### Calculated minimum optical phonon frequency, elastic constant C12, elastic constant C11 and transverse speed of sound for crystals that contain hafnium

The 6 crystals that contain hafnium in the table below are compared by their minimum optical phonon frequency, elastic constant C12, elastic constant C11 and transverse speed of sound. Every entry is a calculated value, obtained with PBEsol as implemented in the unnamed code.

```
crystal,min. optical phonon at Γ (cm⁻¹),C12 (GPa),C11 (GPa),transverse speed of sound (km/s)
Hf3SiN4 (Pm-3m),-393,110.79,507.14,3.24
HfAlCN (R3m),154,130.23,474.74,3.49
ZrHfSiC (P4/mmm),69,141.03,286.50,3.39
MgHfSe3 (R-3),61,45.65,103.27,2.14
HfNb2WN4 (P-6m2),78,206.28,606.01,3.91
HfVB2 (P4/mmm),186,180.78,346.40,3.64
```

Among these crystals, HfNb2WN4 has the highest transverse speed of sound, at 3.91 km/s, and MgHfSe3 the lowest, at 2.14 km/s. A higher elastic constant C12 usually goes along with a higher transverse speed of sound, although the pattern is not strict. The tendency does not hold everywhere. For ZrHfSiC, the elastic constant C12 is 141.03 GPa, above the 130.23 GPa of HfAlCN, but the transverse speed of sound of ZrHfSiC, 3.39 km/s, is lower than that of HfAlCN, 3.49 km/s.

The phonon frequencies in the table follow the usual convention, in which an imaginary frequency is written as a negative number. Any such value signals that the structure cannot remain stable in this form. It should be kept in mind that such calculations say nothing about whether every one of these crystals can be synthesised. Some are known only as theoretical structures.